# Calculated formation energy and mean nearest-neighbour distance of crystals of space group Pmmm

Listed below are 10 crystals of space group Pmmm with their formation energy and mean nearest-neighbour distance. These are calculated values, obtained with PBEsol in GPAW 26.7.0.

```
crystal      formation energy (eV/atom)  mean nearest-neighbour distance (Å)
GaCu3                           -0.0741                                 2.55
Ta3W5                           -0.0810                                 2.75
TiAlCoAg                        -0.1479                                 2.58
Ta2NbWGe8                       -0.2623                                 2.73
TiTaSiGe                        -0.3890                                 2.58
GaCdPd10As2                     -0.4457                                 2.56
HfTi2TaSi4                      -0.4943                                 2.59
Ti3TaSi4                        -0.5333                                 2.59
Pb4SeS3                         -0.5438                                 2.95
BaSrCeSnO6                      -2.7053                                 2.26
```

Of the crystals in the table, GaCu3 has the highest formation energy, at -0.0741 eV/atom, and BaSrCeSnO6 has the lowest formation energy, at -2.7053 eV/atom. I see no clear relation between the mean nearest-neighbour distance and the formation energy in this table.